Crystals of space group Pm that contain oxygen: density, effective hole mass, band gap and volume per atom

The table below lists the density, effective hole mass, band gap and volume per atom of 8 crystals of space group Pm that contain oxygen, calculated with PBEsol in SIESTA 5.4.2.

| crystal | density (g/cm³) | hole mass (mₑ) | band gap (eV) | volume per atom (Å³) |
|---|---|---|---|---|
| ZrGeSn2O8 | 6.149 | 1.628 | 0.98 | 11.912 |
| Zn3CdO4 | 6.059 | 0.306 | 0.39 | 12.762 |
| Mg3Cd5O8 | 5.436 | 0.424 | 0.32 | 14.568 |
| MgZn2CdO4 | 5.350 | 0.565 | 0.82 | 12.861 |
| Mg2ZnCdO4 | 4.652 | 0.996 | 1.40 | 12.959 |
| Sr2SeSO6 | 4.440 | 2.829 | 3.39 | 14.297 |
| TaNbV2O10 | 4.418 | 2.889 | 1.66 | 14.383 |
| Mg3CdO4 | 3.962 | 1.135 | 1.68 | 13.062 |

The density ranges from 3.962 g/cm³ for Mg3CdO4 to 6.149 g/cm³ for ZrGeSn2O8. On the whole, the band gap tends to be smaller where the density is higher.

ZrGeSn2O8 and Mg3Cd5O8 go against this. The density of ZrGeSn2O8 is higher (6.149 g/cm³ against 5.436 g/cm³), but its band gap is larger than that of Mg3Cd5O8 (0.98 eV against 0.32 eV). Although Sr2SeSO6 and TaNbV2O10 are close in density (4.440 g/cm³ against 4.418 g/cm³), their band gaps are well apart, at 3.39 eV and 1.66 eV.